### Computed defect formation energy, maximum shift of a host atom and outward shift of the neighbours for point defects in crystals that contain copper

The table that follows gathers 11 point defects in crystals that contain copper together with their defect formation energy, maximum shift of a host atom and outward shift of the neighbours. The values are not measured but calculated, with PBEsol as implemented in VASP.

```
crystal   crystal structure                                                      defect  defect formation energy (eV)  max. shift of a host atom (Å)  mean outward shift of neighbours (Å)
Al5CuMo2             P4/mmm  Al vacancy (next to 6 Al, 2 Cu and 4 Mo), cell of 31 atoms                         3.092                          0.166                                 -0.05
ZrCuSiAs             P4/nmm                         Zr-on-Si antisite, cell of 32 atoms                         2.915                          0.103                                  0.10
BaCu2Se2             I4/mmm                                Se vacancy, cell of 24 atoms                         2.615                          0.309                                 -0.31
CuP2                 P2_1/c                          P-on-Cu antisite, cell of 24 atoms                         2.163                          0.300                                  0.09
AlGaCu         half-Heusler                                Ga vacancy, cell of 23 atoms                         1.883                          0.024                                  0.01
NbAlCuRu               Pmmm                                Ru vacancy, cell of 31 atoms                         1.760                          0.145                                 -0.08
Al6CuRu5               Cmmm                  Ru vacancy (site 1 of 3), cell of 23 atoms                         1.736                          0.092                                 -0.01
Al4CuRu                I422                         Cu-on-Ru antisite, cell of 24 atoms                         1.219                          0.082                                  0.01
AlCu3                  Pmmm        Cu vacancy (next to 4 Al and 8 Cu), cell of 31 atoms                         0.812                          0.072                                 -0.03
ZnCu6Ge               P-6m2                  Cu vacancy (site 1 of 2), cell of 23 atoms                         0.731                          0.062                                 -0.03
CuCrO2                 C2/m                                Cu vacancy, cell of 31 atoms                         0.664                          0.099                                  0.06
```

The outward shift of the neighbours ranges from -0.31 Å for the Se vacancy in BaCu2Se2 to 0.10 Å for the Zr-on-Si antisite in ZrCuSiAs. Between outward shift of the neighbours and maximum shift of a host atom the table shows no evident connection.

The defects are neutral, and their energies are for atoms exchanged with the pure elements.